For 9 crystals that contain lutetium, the table gives the volume per atom, band gap and formation energy as calculated with r2SCAN in the unnamed code.

```
crystal	structure	volume per atom (Å³)	band gap (eV)	formation energy (eV/atom)
Lu3GaO6	R3	12.48	4.48	-3.34
LuScO3	I4/mcm	12.08	3.46	-3.55
Lu4GeSnTe2	I-4	37.42	0.52	-0.64
Lu2GaP3	P-6m2	20.10	0.00	-0.98
LuAl3	P6_3/mmc	18.37	0.00	-0.43
LuSc3S4	Pm-3m	18.14	0.00	-2.13
LuAgSn	P-62m	22.51	0.00	-0.54
La3Lu	Imm2	35.77	0.00	0.04
Lu3ZrS4	Pm-3m	18.93	0.00	-1.96
```

In most cases, a crystal whose formation energy is higher also has a larger volume per atom. LuAl3 and Lu4GeSnTe2 run against this tendency. LuAl3 has the higher formation energy, -0.43 eV/atom against -0.64 eV/atom, but its volume per atom, 18.37 Å³, is smaller than the 37.42 Å³ of Lu4GeSnTe2. The largest volume per atom belongs to Lu4GeSnTe2 (37.42 Å³), the smallest volume per atom to LuScO3 (12.08 Å³).